This memo collects calculated density of states near the Fermi level and work function for 10 films with (0001) faces. The calculations were run with LDA in GPAW. The crystal structures had been relaxed with PBEsol before these calculations were run.

```
crystal          crystal structure                     film  DOS within 0.2 eV of the Fermi level (states/eV per atom)  work function (eV)
MgCd3(0001)               P6_3/mmc                    7.5 Å                                                      0.465               4.251
Mg3Cd3Sn2(0001)                  –  10 Å, Cd at the surface                                                      0.376               4.256
GaInAu2Ge(0001)                  –  13 Å, Ge at the surface                                                      0.450               4.568
Ge2Pb3(0001)                     –  15 Å, Ge at the surface                                                      0.549               4.581
Pb3Sb2(0001)                     –  15 Å, Sb at the surface                                                      0.633               4.745
LiFe6Ge4(0001)                R-3m                    6.4 Å                                                      0.876               4.948
GaMo6Sn(0001)                    –   9 Å, Ga at the surface                                                      0.742               5.105
CdMo6Sn(0001)                    –   9 Å, Cd at the surface                                                      0.907               5.226
TaCo3(0001)                   R-3m                   10.3 Å                                                      1.533               5.349
CoNiPt(0001)                     –  12 Å, Pt at the surface                                                      1.149               5.553
```

In most cases, a higher density of states near the Fermi level goes together with a larger work function. One exception: MgCd3(0001) has a higher density of states near the Fermi level than Mg3Cd3Sn2(0001) (0.465 states/eV per atom against 0.376 states/eV per atom), while the work function of MgCd3(0001) is smaller (4.251 eV against 4.256 eV). Of the crystals in the table, TaCo3(0001) has the highest density of states near the Fermi level, at 1.533 states/eV per atom, and Mg3Cd3Sn2(0001) has the lowest, at 0.376 states/eV per atom.